Table of density, lattice parameter c and volume per atom for crystals of space group I4/mcm that contain tellurium

So far I have finished 7 crystals of space group I4/mcm that contain tellurium. The table shows their density, lattice parameter c and volume per atom, all calculated with PBEsol in SIESTA.

| crystal | density (g/cm³) | c (Å) | volume per atom (Å³) |
|---|---|---|---|
| GaAuTe2 | 9.3 | 7.084 | 23.2 |
| InTlTe2 | 7.5 | 7.187 | 32.0 |
| InTe | 6.5 | 7.145 | 31.1 |
| GaInTe2 | 6.4 | 6.751 | 28.7 |
| RbInTe2 | 5.3 | 7.386 | 35.5 |
| NaGaTe2 | 5.2 | 6.775 | 27.6 |
| KInTe2 | 5.1 | 7.304 | 33.4 |

I see a general tendency for a larger volume per atom to go with a larger lattice parameter c. The trend does not hold for GaInTe2 and GaAuTe2. Although the volume per atom of GaInTe2 is larger (28.7 Å³ compared with 23.2 Å³), its lattice parameter c of 6.751 Å is smaller than the 7.084 Å of GaAuTe2.

Of the crystals in the table, RbInTe2 has the largest volume per atom (35.5 Å³) and GaAuTe2 the smallest volume per atom (23.2 Å³). I split the table: the mean volume per atom is 26.5 Å³ for the 3 crystals that contain gallium and 33.0 Å³ for the remaining ones.